## Table of net spin moment per atom and density of states near the Fermi level for films that contain cobalt

The table lists net spin moment per atom and density of states near the Fermi level for 11 films that contain cobalt. All values were calculated at the PBE level with GPAW. The geometries come from an earlier relaxation with PBEsol.

```
crystal	crystal structure	film	net moment per atom (μB)	DOS within 0.2 eV of the Fermi level (states/eV per atom)
CoRu(111)	–	8 Å, Ru at the surface	0.560	1.5
FeCo(010)	Cmme	4.0 Å	2.266	0.9
AlFeCo2(110)	Heusler	6.0 Å	1.213	0.8
Co3Ag(100)	Pmmn	6.2 Å	1.313	1.0
InFeCo2(110)	Heusler	4.2 Å	1.359	1.1
CoPd(111)	–	9 Å, Co at the surface	1.140	1.4
TiCo3(111)	Cu3Au type	6.1 Å	0.728	1.1
Co3Ag2Pd(11-20)	–	8 Å, Pd at the surface	0.933	1.1
MnBe2Co(110)	Heusler	5.6 Å	0.887	0.7
Co2Rh(001)	–	12 Å, Co at the surface	1.339	1.4
CoCu3(111)	Cu3Au type	6.1 Å	0.324	1.0
```

The net spin moment per atom ranges from 0.324 μB for CoCu3(111) to 2.266 μB for FeCo(010). We see no clear pattern between net spin moment per atom and density of states near the Fermi level in this set. Compare Co3Ag(100) and Co2Rh(001). The net spin moment per atom is almost equal (1.313 μB and 1.339 μB). The density of states near the Fermi level is clearly different (1.0 states/eV per atom and 1.4 states/eV per atom). 3 crystals in the table contain iron. Their mean net spin moment per atom is 1.613 μB, compared with 0.903 μB for the remaining ones.